## Properties of films that contain oxygen: mean nearest-neighbour distance, ionisation energy, electron affinity and minimum direct gap

This table gives calculated mean nearest-neighbour distance, ionisation energy, electron affinity and minimum direct gap for 16 films that contain oxygen. The calculations used PBEsol and were run in the unnamed plane-wave code.

| crystal | crystal structure | film | mean nearest-neighbour distance (Å) | ionisation energy (eV) | electron affinity (eV) | minimum direct gap (eV) |
|---|---|---|---|---|---|---|
| BeO(101) | P4_2/mnm | 11.6 Å | 1.575 | 7.25 | 1.643 | 5.61 |
| YPO4(110) | I4_1/amd | 7.3 Å | 1.671 | 7.37 | 2.635 | 4.74 |
| SnSiO4(100) | I-4 | 7.9 Å | 1.682 | 8.41 | 5.353 | 3.13 |
| SrSO3(010) | P2_1/m | 10.5 Å | 1.733 | 5.85 | 2.000 | 3.85 |
| ZnSiO3(11-20) | R-3 | 9.5 Å | 1.772 | 7.23 | 4.242 | 2.99 |
| GeO2(101) | rutile | 9.7 Å | 1.813 | 7.34 | 5.582 | 1.76 |
| TiO2(001) | Pnma | 4.5 Å | 1.848 | 6.41 | 4.162 | 2.25 |
| TaNbO5(010) | P2_1/m | 5.7 Å | 1.864 | 6.20 | 3.738 | 2.58 |
| TiZnO3(10-11) | R-3 | 16.7 Å | 1.874 | 6.74 | 3.922 | 2.87 |
| Zn3CdO4(100) | – | 11 Å, Cd at the surface | 1.945 | 5.59 | 4.932 | 0.66 |
| KAg2AsO4(100) | I-42m | 8.8 Å | 1.965 | 5.26 | 4.656 | 0.60 |
| NaTaO3(11-20) | R3c | 5.5 Å | 1.975 | 5.76 | 1.894 | 3.96 |
| YTaO4(100) | P2_1 | 10.2 Å | 1.996 | 6.81 | 3.796 | 3.01 |
| In2O3(010) | Pbcn | 5.5 Å | 2.082 | 6.34 | 5.633 | 0.71 |
| MgZnO2(110) | P4/mmm | 8.5 Å | 2.107 | 4.56 | 3.281 | 2.68 |
| Sr2SnO4(110) | Cmce | 7.8 Å | 2.108 | 5.03 | 2.611 | 2.53 |

The largest electron affinity belongs to In2O3(010) (5.633 eV), the smallest to BeO(101) (1.643 eV). As a rule, though with some exceptions, the electron affinity is smaller for crystals whose minimum direct gap is larger. Compared with Sr2SnO4(110), SnSiO4(100) has a larger minimum direct gap (3.13 eV versus 2.53 eV) but a larger electron affinity (5.353 eV versus 2.611 eV), contrary to the general pattern.